I calculated the volume per atom and band gap of 7 crystals of space group P-3m1 with PBEsol+D3, running SIESTA 5.4.2, and set out the values in the table below. The mean atomic mass is derived from the formula of each crystal and not from the calculations.

| crystal | mean atomic mass (u) | volume per atom (Å³) | band gap (eV) |
|---|---|---|---|
| MgBe2N2 | 14 | 7.52 | 4.12 |
| MgB2Cl8 | 30 | 23.42 | 3.28 |
| La2SO2 | 68 | 19.10 | 2.97 |
| MgB2Br8 | 62 | 28.72 | 1.96 |
| AlGaAg2O4 | 47 | 11.38 | 1.07 |
| MgB2I8 | 96 | 37.28 | 0.65 |
| MgBe2P2 | 21 | 13.78 | 0.48 |

There is a tendency, though not a strict one, for the volume per atom to increase with the mean atomic mass. A counterexample: La2SO2 (mean atomic mass 68 u, volume per atom 19.10 Å³) and MgB2Cl8 (mean atomic mass 30 u, volume per atom 23.42 Å³). The mean atomic mass of La2SO2 is higher, yet its volume per atom is smaller.